# Calculated maximum shift of a host atom and defect formation energy of point defects in crystals that contain nitrogen

This table holds calculated maximum shift of a host atom and defect formation energy for 15 point defects in crystals that contain nitrogen. The method was PET-OMat-S, run in UPET.

| crystal | crystal structure | defect | max. shift of a host atom (Å) | defect formation energy (eV) |
|---|---|---|---|---|
| Ta5NbN6 | Pmm2 | Nb-on-Ta antisite (site 1 of 3), cell of 24 atoms | 0.015 | 0.1 |
| HfTi2CN2 | I4mm | Ti-on-Hf antisite, cell of 30 atoms | 0.035 | 0.2 |
| Nb2CN | Pmm2 | H interstitial, cell of 33 atoms | 0.053 | 0.5 |
| Ti3Al2MoN2 | P3m1 | Mo vacancy, cell of 31 atoms | 0.075 | 1.7 |
| GaInN2 | R3m | N vacancy (next to 3 Ga and 1 In), cell of 27 atoms | 0.315 | 1.8 |
| HfTiN2 | P4/mmm | Ti vacancy, cell of 31 atoms | 0.102 | 2.4 |
| Al5GaAs3P2N | Cm | As vacancy (site 1 of 3), cell of 35 atoms | 0.518 | 2.5 |
| ZrTiNbN3 | Imm2 | N vacancy (site 1 of 3), cell of 29 atoms | 0.093 | 2.5 |
| LiH2N | I-4 | H vacancy (site 2 of 2), cell of 31 atoms | 1.098 | 2.5 |
| Mg3PN | Pnma | P-on-N antisite, cell of 40 atoms | 0.312 | 2.6 |
| Zr3Ti5N4 | Amm2 | N vacancy (next to 4 Ti and 2 Zr), cell of 23 atoms | 0.133 | 4.1 |
| Si3Ge3N8 | P-6 | Ge interstitial, cell of 29 atoms | 0.086 | 4.9 |
| ScInN2 | P3m1 | In interstitial, −1% biaxial strain in the (0001) plane, cell of 37 atoms | 1.168 | 5.1 |
| YAlIn2N4 | P3m1 | In vacancy (site 2 of 2), +1.5% biaxial strain in the (0001) plane, cell of 31 atoms | 0.354 | 5.8 |
| Mg4Si2GeSnN8 | P1 | Si vacancy (site 1 of 2), cell of 31 atoms | 0.474 | 10.9 |

The In interstitial in ScInN2 has the largest maximum shift of a host atom in the table, at 1.168 Å. The Nb-on-Ta antisite in Ta5NbN6 has the smallest, at 0.015 Å. Crystals with a larger maximum shift of a host atom mostly have a higher defect formation energy as well. Check the N vacancy in GaInN2 and the Ge interstitial in Si3Ge3N8 for yourself. The N vacancy in GaInN2 has the larger maximum shift of a host atom (0.315 Å, against 0.086 Å for the Ge interstitial in Si3Ge3N8), yet its defect formation energy (1.8 eV) is lower than that of the Ge interstitial in Si3Ge3N8 (4.9 eV). Another counterexample is the As vacancy in Al5GaAs3P2N compared with the N vacancy in Zr3Ti5N4. The As vacancy in Al5GaAs3P2N has the larger maximum shift of a host atom (0.518 Å vs. 0.133 Å). Its defect formation energy is lower (2.5 eV vs. 4.1 eV). 3 crystals in the table contain indium. Their mean maximum shift of a host atom is 0.612 Å. The others average 0.249 Å.

No charged defects are included. The energies are for atom exchange with the pure elements.